### Transverse speed of sound, Young's modulus and longitudinal speed of sound of crystals of space group Cm

For 9 crystals of space group Cm, we calculate the transverse speed of sound, Young's modulus and longitudinal speed of sound with PET-MAD-S 1.6, running the calculations in UPET, and collect the results in the table below.

```
crystal	transverse speed of sound (km/s)	Young's modulus (GPa)	longitudinal speed of sound (km/s)
Zr4Si7Ge	4.1	210	6.7
Zn3CdSeS3	2.4	69	4.7
Al2Ga2InAs5	2.8	93	4.9
HfTi5C3N3	5.1	432	8.6
Al2B2PN3	4.9	173	9.3
CsNa3Se6	1.6	26	2.9
MgZnH3F	3.1	78	5.8
SiGe4C7	3.6	156	6.6
Al3GaSb3As	2.6	76	4.6
```

Crystals with a higher longitudinal speed of sound mostly have a higher transverse speed of sound as well. Compare Zn3CdSeS3 with Al3GaSb3As. The longitudinal speed of sound is higher for Zn3CdSeS3, 4.7 km/s against 4.6 km/s, and still the transverse speed of sound of Zn3CdSeS3 is lower: 2.4 km/s against 2.6 km/s. No crystal here has a transverse speed of sound above that of HfTi5C3N3, 5.1 km/s, and none falls below that of CsNa3Se6, 1.6 km/s.